**Computed net spin moments per atom of crystals of four elements**

The table below lists the net spin moments per atom of 12 crystals of four elements, calculated with HSE06 in the unnamed plane-wave code. Structural relaxation was done separately, with r2SCAN, prior to the calculations reported here. The column of mean atomic masses is derived from the formulas and is independent of the calculations.

| crystal | net moment per atom (μB) | mean atomic mass (u) |
|---|---|---|
| LaMnSbO (P4/nmm) | 0.00 | 82.9 |
| CuPb2TeO6 (I4/m) | 0.10 | 70.2 |
| Lu2WMoO8 (Immm) | 0.17 | 63.1 |
| Al8FeRuOs2 (Pm) | 0.16 | 62.8 |
| MgCd2NiO4 (P3m1) | 0.25 | 46.5 |
| K2HfRuO6 (Fm-3m) | 0.20 | 45.4 |
| GaInCuO4 (R3m) | 0.14 | 44.6 |
| BaSrFe6O8 (Immm) | 1.50 | 43.0 |
| Sr2MnMoO6 (Fm-3m) | 0.50 | 42.2 |
| Sr2TiRuO6 (P4/mmm) | 0.20 | 42.0 |
| HfTi2RuO8 (Pm) | 0.17 | 41.9 |
| CaMnPF (P4/nmm) | 1.12 | 36.2 |

- As a rule, though with exceptions, a crystal whose mean atomic mass is higher has a smaller net spin moment per atom.
- Compare MgCd2NiO4 with HfTi2RuO8. The former has the higher mean atomic mass, 46.5 u against 41.9 u, but its net spin moment per atom is larger, 0.25 μB against 0.17 μB.
- No crystal here exceeds BaSrFe6O8 in net spin moment per atom, and none falls below LaMnSbO, whose value of 0.00 μB compares with 1.50 μB for BaSrFe6O8.